**Mean nearest-neighbour distance and surface energy for a set of films with (110) faces**

For this exercise we took 8 films with (110) faces and calculated their mean nearest-neighbour distance and surface energy with SevenNet-l3i5, using SevenNet. The results are in the table.

```
crystal       crystal structure   film  mean nearest-neighbour distance (Å)  surface energy (J/m²)
NbAlRu2(110)            Heusler  4.3 Å                               2.5373                    2.4
Ta2RuRe(110)            Heusler  6.8 Å                               2.6738                    2.2
ZrAlCu2(110)            Heusler  8.7 Å                               2.6519                    1.5
SiO2(110)                rutile  8.9 Å                               1.7473                    1.3
AlPt(110)             CsCl type  6.6 Å                               2.6274                    1.0
TiAu(110)                  Pmma  4.9 Å                               2.6272                    0.9
TiO2(110)              P4_2/mnm  9.7 Å                               1.9017                    0.7
LiGaAg2(110)            Heusler  6.8 Å                               2.7175                    0.7
```

Sorting the crystals by mean nearest-neighbour distance did not put the surface energy in any clear order. Ta2RuRe(110) and ZrAlCu2(110) had nearly the same mean nearest-neighbour distance (2.6738 Å and 2.6519 Å), but their surface energy differed clearly: 2.2 J/m² against 1.5 J/m².